### Comparing hafnium vacancies by maximum shift of a host atom and outward shift of the neighbours

The table below lists the maximum shift of a host atom and outward shift of the neighbours of 13 hafnium vacancies, all calculated with SevenNet-l3i5 in SevenNet 0.13.0.

| crystal | crystal structure | defect | max. shift of a host atom (Å) | mean outward shift of neighbours (Å) |
|---|---|---|---|---|
| Hf3CN2 | Immm | Hf vacancy (site 2 of 2), cell of 29 atoms | 0.163 | 0.13 |
| HfMo2 | cubic Laves | Hf vacancy, cell of 23 atoms | 0.033 | -0.03 |
| HfN | rock salt | Hf vacancy, cell of 31 atoms | 0.081 | 0.08 |
| HfGeO4 | Cmmm | Hf vacancy, cell of 47 atoms | 0.234 | 0.14 |
| HfTiPb2O6 | P4mm | Hf vacancy, cell of 39 atoms | 1.656 | 0.16 |
| HfNbS4 | – | Hf vacancy, sheet, cell of 35 atoms | 0.181 | -0.01 |
| HfSiO4 | Cmmm | Hf vacancy, cell of 23 atoms | 0.382 | 0.17 |
| HfTiSi4 | Amm2 | Hf vacancy, cell of 29 atoms | 0.192 | -0.11 |
| Hf4TiN5 | I4/mmm | Hf vacancy (site 2 of 2), cell of 49 atoms | 0.125 | 0.10 |
| Hf5N5O2 | C2/m | Hf vacancy (next to 5 N and 1 O), cell of 35 atoms | 0.331 | 0.16 |
| HfTiO4 | Pmc2_1 | Hf vacancy, cell of 23 atoms | 2.800 | -0.27 |
| Hf2TaC3 | I4/mmm | Hf vacancy, cell of 29 atoms | 0.123 | 0.09 |
| HfTiSiGe | Pm | Hf vacancy (next to 3 Ge and 4 Si), cell of 31 atoms | 0.353 | -0.16 |

Looking down the column, the Hf vacancy in HfTiO4 has the largest maximum shift of a host atom in the table (2.800 Å), while the Hf vacancy in HfMo2 has the smallest (0.033 Å). Comparing outward shift of the neighbours and maximum shift of a host atom in this table, no clear relation between the two appears. Of the crystals listed, 5 contain oxygen. Their mean maximum shift of a host atom is 1.081 Å, while the others have a mean of 0.156 Å.